Listed: maximum zone-centre phonon frequency without LO shift, minimum optical phonon frequency and mean nearest-neighbour distance of 7 elemental crystals. All values were calculated with SCAN in VASP.

<table>
<tr><th>crystal</th><th>structure</th><th>max. phonon at Γ, no LO shift (cm⁻¹)</th><th>min. optical phonon at Γ (cm⁻¹)</th><th>mean nearest-neighbour distance (Å)</th></tr>
<tr><td>Rh</td><td>hcp</td><td>241</td><td>146.1</td><td>2.6613</td></tr>
<tr><td>Ti</td><td>hcp</td><td>187</td><td>-55.9</td><td>2.8568</td></tr>
<tr><td>Ag</td><td>hcp</td><td>187</td><td>69.6</td><td>2.8901</td></tr>
<tr><td>Te</td><td>P3_121</td><td>131</td><td>77.8</td><td>2.8754</td></tr>
<tr><td>Al</td><td>hcp</td><td>313</td><td>134.1</td><td>2.8000</td></tr>
<tr><td>Mg</td><td>hcp</td><td>252</td><td>129.4</td><td>3.1586</td></tr>
<tr><td>Se</td><td>P3_121</td><td>239</td><td>98.7</td><td>2.3782</td></tr>
</table>

Crystals with a higher maximum zone-centre phonon frequency without LO shift mostly have a higher minimum optical phonon frequency as well. Against the tendency, the minimum optical phonon frequency of Ti is lower than that of Te (-55.9 cm⁻¹ against 77.8 cm⁻¹), although Ti has the higher maximum zone-centre phonon frequency without LO shift (187 cm⁻¹ against 131 cm⁻¹). The minimum optical phonon frequency ranges from -55.9 cm⁻¹ for Ti to 146.1 cm⁻¹ for Rh.

A negative value in the phonon frequency table is to be read as an imaginary frequency. This means the structure is not stable as given.